Given below: shear modulus, minimum optical phonon frequency and volume per atom of 8 crystals of space group C2/c. All values were calculated with MACE-MPA-0, using MACE 0.3.16.

| crystal | shear modulus (GPa) | min. optical phonon at Γ (cm⁻¹) | volume per atom (Å³) |
|---|---|---|---|
| In2CuSn2 | 10.62 | 30 | 24.1 |
| Zn3As2O8 | 18.83 | 33 | 15.1 |
| Zn3Sb2O8 | 19.58 | 34 | 15.4 |
| Au2GeO2 | 17.15 | 35 | 16.4 |
| CaAg2O2 | 10.88 | 40 | 18.9 |
| GeSnO3 | 30.61 | 43 | 15.5 |
| MgTiO3 | 40.56 | 81 | 12.9 |
| Y2C2N4O | 45.21 | 96 | 12.6 |

Volume per atom and shear modulus mostly run opposite: a larger volume per atom usually means a lower shear modulus. Counterexample: GeSnO3 and Zn3As2O8. Volume per atom: 15.5 Å³ and 15.1 Å³. Shear modulus: 30.61 GPa and 18.83 GPa. So GeSnO3 has the larger volume per atom and yet the higher shear modulus. Of all entries, Y2C2N4O has the highest shear modulus and In2CuSn2 the lowest: 45.21 GPa and 10.62 GPa.